Computed maximum atomic spin moment and mean nearest-neighbour distance of crystals that contain iron

For 8 crystals that contain iron the maximum atomic spin moment and mean nearest-neighbour distance were computed with rev-vdW-DF2, using VASP, and the results are listed below. Keep in mind that the average atomic mass is simply worked out from the formula and involves no calculation of the crystal.

| crystal | structure | mean atomic mass (u) | max. spin moment of an atom (μB) | mean nearest-neighbour distance (Å) |
|---|---|---|---|---|
| FeTe | Cmme | 91.72 | 1.784 | 2.532 |
| FeSe | Cmme | 67.41 | 1.365 | 2.331 |
| NbFeSe2S2 | P2/m | 61.80 | 0.771 | 2.371 |
| FeNi3 | Cu3Au type | 57.98 | 2.830 | 2.485 |
| FeNiSeS | Pmm2 | 56.39 | 1.931 | 2.242 |
| FeCl2 | R-3m | 42.25 | 3.498 | 2.450 |
| FeCl3 | R-3 | 40.55 | 3.825 | 2.388 |
| Ca2FeClO3 | P4/nmm | 31.35 | 3.377 | 2.180 |

At the top end of the maximum atomic spin moment column sits FeCl3 with 3.825 μB. At the bottom end sits NbFeSe2S2 with 0.771 μB. Crystals with a larger maximum atomic spin moment tend to have a lower mean atomic mass, though this is a tendency rather than a strict rule. The trend does not hold everywhere. FeTe has a larger maximum atomic spin moment than NbFeSe2S2 (1.784 μB vs. 0.771 μB), and still its mean atomic mass (91.72 u) is higher than that of NbFeSe2S2 (61.80 u).